# Calculated mean nearest-neighbour distance, formation energy and net spin moment per atom of crystals that contain carbon

The table below lists the mean nearest-neighbour distance, formation energy and net spin moment per atom I have calculated so far for 9 crystals that contain carbon, using PBE in VASP. The mean atomic mass column is taken from the formulas and not from any of the runs.

\begin{tabular}{lrrrrr}
\hline
crystal & structure & mean atomic mass (u) & mean nearest-neighbour distance (Å) & formation energy (eV/atom) & net moment per atom (μB) \\
\hline
Nb2VCN2 & I4mm & 46.13 & 2.116 & -0.839 & 0.15 \\
TiNb4C2N3 & P-6m2 & 48.55 & 2.215 & -0.802 & 0.03 \\
Mn2AlC2 & Cmmm & 32.18 & 1.984 & 0.386 & 0.16 \\
Gd3SbC & Pm-3m & 121.10 & 2.669 & -0.658 & 4.29 \\
Ti2CrCN2 & P-3m1 & 31.29 & 2.109 & -1.044 & 0.40 \\
Cd2Fe6CN & P4/mmm & 58.59 & 2.111 & 0.071 & 1.24 \\
TiCr4CN4 & P3m1 & 32.39 & 2.031 & -0.536 & 0.07 \\
CrRuCN & R3m & 44.77 & 1.988 & 0.273 & 0.35 \\
Co10B4TeC & I422 & 48.26 & 2.037 & -0.050 & 0.23 \\
\hline
\end{tabular}

Gd3SbC comes out with the largest mean nearest-neighbour distance in the table, 2.669 Å, while the smallest mean nearest-neighbour distance, 1.984 Å, belongs to Mn2AlC2. As far as I can see, the mean nearest-neighbour distance tends to follow the mean atomic mass: where the mean atomic mass is higher, the mean nearest-neighbour distance is usually larger too. The trend fails for CrRuCN and Ti2CrCN2. CrRuCN leads in mean atomic mass, 44.77 u to 31.29 u, and yet its mean nearest-neighbour distance of 1.988 Å is smaller than the 2.109 Å of Ti2CrCN2.